Results on defect formation energy and density of states near the Fermi level for point defects in crystals that contain hafnium

Below are the defect formation energy and density of states near the Fermi level of 8 point defects in crystals that contain hafnium. All values come from PBE calculations run in the unnamed code.

| crystal | crystal structure | defect | defect formation energy (eV) | DOS within 0.4 eV of the Fermi level (states/eV per atom) |
|---|---|---|---|---|
| ZrHfC2 | R-3m | Hf vacancy, +1% biaxial strain in the (0001) plane, cell of 31 atoms | 9.4 | 0.300 |
| Hf2W2C3 | R-3m | C-on-Hf antisite, cell of 28 atoms | 1.9 | 0.366 |
| HfNbN2 | Pmma | Nb vacancy, cell of 31 atoms | 1.5 | 0.389 |
| HfTaC2 | R-3m | Ta-on-Hf antisite, cell of 28 atoms | 0.8 | 0.278 |
| ZrHf2CN2 | P3m1 | Hf-on-Zr antisite, cell of 24 atoms | 0.0 | 0.287 |
| ScHf3Al12 | P4mm | Sc-on-Hf antisite (site 2 of 3), cell of 32 atoms | -0.2 | 0.285 |
| YZr2Hf | P3m1 | Zr-on-Y antisite (site 1 of 3), cell of 48 atoms | -0.2 | 1.127 |
| HfTa3C4 | R-3m | Hf-on-Ta antisite, +3% biaxial strain in the (111) plane, cell of 32 atoms | -1.0 | 0.309 |

No clear connection between defect formation energy and density of states near the Fermi level appears in these results.